### Maximum gap near the Fermi level, change in volume per atom and distance to the site's neighbours of point defects in crystals that contain aluminium

Here are 8 point defects in crystals that contain aluminium. Their maximum gap near the Fermi level, change in volume per atom and distance to the site's neighbours were calculated with r2SCAN+D4 in the unnamed plane-wave code.

| crystal | crystal structure | defect | max. gap near the Fermi level (eV) | change in volume (%) | mean distance to neighbours (Å) |
|---|---|---|---|---|---|
| AlAgO2 | R-3m | Se-doped, cell of 52 atoms | 1.7 | 3.4 | 2.340 |
| AlIn4As2P3 | R3m | S-doped, cell of 30 atoms | 0.7 | 1.2 | 2.632 |
| Al2GaInN4 | Cm | S-doped, cell of 32 atoms | 1.9 | 4.6 | 2.285 |
| LaAlO3 | R-3c | Zn-doped, cell of 70 atoms | 4.3 | 0.9 | 1.997 |
| AlN | wurtzite | Cd-doped, cell of 72 atoms | 4.2 | 1.3 | 2.154 |
| AlGaIn2P4 | Pm | 6.25% Si | 1.4 | 0.6 | 2.479 |
| Al2In2SbAs3 | Pmm2 | Se-doped, cell of 32 atoms | 0.6 | 0.9 | 2.663 |
| AlGa2SbAs2 | P3m1 | 5.56% Zn | 0.2 | −0.3 | 2.509 |

At 2.663 Å, the distance to the site's neighbours of Se-doped Al2In2SbAs3 is the largest here. The distance to the site's neighbours of Zn-doped LaAlO3, 1.997 Å, is the smallest. A larger maximum gap near the Fermi level usually goes with a smaller distance to the site's neighbours.

Compare S-doped AlIn4As2P3 and AlGa2SbAs2 with 5.56% Zn: the maximum gap near the Fermi level of S-doped AlIn4As2P3 is larger (0.7 eV against 0.2 eV), while its distance to the site's neighbours is larger (2.632 Å against 2.509 Å). Mean distance to the site's neighbours: 2.601 Å for the 3 crystals that contain arsenic, 2.251 Å for the others.